Lattice parameters a of crystals with the cubic perovskite structure

We calculate the lattice parameters a of 10 crystals with the cubic perovskite structure with LDA, using VASP, and collect the results in the table below. Unlike the other values, the mean atomic mass follows directly from the formula.

```
crystal  mean atomic mass (u)  a (Å)
NaFeO3                     25  3.590
KCrF3                      30  4.044
NaTiS3                     33  4.652
TlSnCl3                    86  5.364
CsGeBr3                    89  5.378
NaTiTe3                    91  5.296
CsSnBr3                    98  5.667
SrIrSe3                   103  4.912
LiLaTe3                   106  5.062
CsPbBr3                   116  5.787
```

As a rule, where the mean atomic mass is higher, the lattice parameter a is larger too. Compare SrIrSe3 with TlSnCl3: SrIrSe3 has the higher mean atomic mass, 103 u against 86 u, while its lattice parameter a of 4.912 Å is smaller than the 5.364 Å of TlSnCl3. We see the same break for LiLaTe3 compared with CsGeBr3. The mean atomic mass of LiLaTe3 is higher, at 106 u against 89 u for CsGeBr3, while its lattice parameter a is smaller, at 5.062 Å against 5.378 Å.